Point defects in crystals that contain iodine, maximum gap near the Fermi level and maximum atomic spin moment

12 point defects in crystals that contain iodine, maximum gap near the Fermi level and maximum atomic spin moment. All values calculated with r2SCAN in GPAW.

\begin{tabular}{lrrrr}
\hline
crystal & crystal structure & defect & max. gap near the Fermi level (eV) & max. spin moment of an atom (μB) \\
\hline
CsK3IBr3 & Pm-3m & Cs vacancy, cell of 31 atoms & 4.8 & 0.09 \\
NaI & rock salt & 25\% Te & 3.6 & 0.34 \\
KNa3I4 & Pm-3m & Te-doped, cell of 32 atoms & 3.5 & 0.33 \\
BaIF & P4/nmm & 25\% S & 3.2 & 0.46 \\
NaIO2F2 & Cmcm & Cd-doped, cell of 24 atoms & 2.7 & 0.20 \\
BaI2 & P-62m & I interstitial, cell of 28 atoms & 2.5 & 0.26 \\
Cs2IF & P4/mbm & Te-doped, cell of 32 atoms & 2.2 & 0.34 \\
KIF4 & I4/mcm & Te-doped, cell of 24 atoms & 1.6 & 0.40 \\
CdI2 & – & 25\% Al, sheet & 1.6 & 0.29 \\
TlPbI3 & Cmcm & I vacancy (site 2 of 2), cell of 29 atoms & 1.1 & 0.10 \\
Ca2AsI & P3m1 & 11.1\% Sn & 1.1 & 0.20 \\
MnSbSe2I & C2/m & 25\% Sn & 1.0 & 4.30 \\
\hline
\end{tabular}

Sorting by maximum gap near the Fermi level gives no clear pattern in maximum atomic spin moment.